### Results for crystals that contain antimony: longitudinal speed of sound, band gap and Young's modulus

Calculations with PBE+D3(BJ) in VASP 6.6.1 provided the longitudinal speed of sound, band gap and Young's modulus of 10 crystals that contain antimony, which are listed in the table below. The mean atomic mass follows from the chemical formula, so it does not depend on the calculations.

```
crystal      structure  longitudinal speed of sound (km/s)  mean atomic mass (u)  band gap (eV)  Young's modulus (GPa)
InSb       zinc blende                                3.46                 118.3           0.00                     50
Sb4Te3Se3         P2/m                                3.37                 110.7           0.00                     62
GaSb       zinc blende                                4.02                  95.7           0.00                     74
AlSb       zinc blende                                4.70                  74.4           1.21                     74
Al3GaSb4         P-43m                                4.52                  79.7           0.47                     75
GaAlSb2          P-4m2                                4.36                  85.1           0.45                     76
AlGa3Sb4         P-43m                                4.22                  90.4           0.31                     76
Al2SbAs           P3m1                                5.10                  62.7           0.34                     83
Al2SbAs          P-4m2                                5.17                  62.7           0.71                     86
Al3SbAs2         I-4m2                                5.37                  58.8           1.17                     91
```

Of all entries, Al3SbAs2 shows the highest Young's modulus and InSb the lowest, with values of 91 GPa and 50 GPa. Crystals with a higher Young's modulus tend to have a lower mean atomic mass.

AlGa3Sb4 and AlSb run against this tendency. AlGa3Sb4 has the higher Young's modulus of the two (76 GPa and 74 GPa), while its mean atomic mass is higher (90.4 u and 74.4 u). Averaged over the 7 crystals that contain aluminium, the Young's modulus is 80 GPa. For the remaining crystals the mean is 62 GPa.